Here 12 crystals that contain manganese are set out with their maximum atomic spin moment, density and band gap. None of these figures is measured: each was computed with vdW-DF-cx in SIESTA.

| crystal | structure | max. spin moment of an atom (μB) | density (g/cm³) | band gap (eV) |
|---|---|---|---|---|
| HfMnBr2O2 | Pmm2 | 4.392 | 5.836 | 1.720 |
| ZrMnBr2O2 | Pmm2 | 4.384 | 4.582 | 1.429 |
| MnBi2Te4 | R-3m | 4.337 | 7.359 | 0.581 |
| MnS | R-3m | 4.076 | 4.469 | 0.516 |
| MnCuO2 | P-1 | 3.477 | 5.607 | 0.502 |
| Mn2CrO4 | C2/c | 4.258 | 5.048 | 0.268 |
| TiMnBr2O2 | Pmm2 | 4.255 | 4.425 | 0.220 |
| MnSnBr2O2 | Pmm2 | 4.259 | 5.014 | 0.000 |
| MnNiPdPt | Pmmm | 3.476 | 12.871 | 0.000 |
| Mn2CoNi | P2/m | 1.518 | 8.743 | 0.000 |
| RbMnCuN2 | P-4m2 | 2.873 | 4.825 | 0.000 |
| MnZn | CsCl type | 3.304 | 7.636 | 0.000 |

The band gap and the maximum atomic spin moment broadly rise together: the crystals with a larger band gap are, for the most part, those with a larger maximum atomic spin moment. Compare MnCuO2 with MnSnBr2O2. The band gap of MnCuO2 is larger (0.502 eV against 0.000 eV), while its maximum atomic spin moment is smaller (3.477 μB against 4.259 μB). If we group together the 4 crystals that contain bromine, their band gaps average 0.842 eV. The other crystals average 0.233 eV.